We calculated the density of states near the Fermi level and Fermi velocity of 11 crystals that contain tin with revPBE. The calculations used SIESTA 5.4.2. The table gives the results. We used structures relaxed with PBEsol. The mean atomic mass comes from the chemical formula, not from the calculations.

| crystal | structure | DOS within 0.2 eV of the Fermi level (states/eV per atom) | mean atomic mass (u) | mean Fermi velocity (×10⁵ m/s) |
|---|---|---|---|---|
| SnGeSiC | Pmm2 | 0.3 | 57.86 | 8.6 |
| Be3Sn | P-6m2 | 0.5 | 36.44 | 7.2 |
| SnS | P4_2/mmc | 0.5 | 75.38 | 4.9 |
| MgNi2Sn | Heusler | 0.5 | 65.10 | 6.5 |
| FeRu2Sn | Heusler | 0.5 | 94.17 | 3.8 |
| Ni2CuSn | Heusler | 0.5 | 74.91 | 6.2 |
| MnNi2Sn | Heusler | 0.6 | 72.76 | 4.7 |
| MnNiRhSn | F-43m | 0.7 | 83.81 | 4.2 |
| VSnH | P-6m2 | 0.8 | 56.89 | 2.6 |
| Ni2WSn | Heusler | 1.1 | 104.98 | 2.8 |
| VNi2Sn | Heusler | 1.3 | 71.76 | 1.9 |

Crystals with a higher density of states near the Fermi level tend to have a lower Fermi velocity. Compare MnNi2Sn with FeRu2Sn. The density of states near the Fermi level of MnNi2Sn is higher, at 0.6 states/eV per atom against 0.5 states/eV per atom. But its Fermi velocity is higher, at 4.7 ×10⁵ m/s against 3.8 ×10⁵ m/s. The highest Fermi velocity in the table belongs to SnGeSiC (8.6 ×10⁵ m/s). The lowest Fermi velocity belongs to VNi2Sn (1.9 ×10⁵ m/s).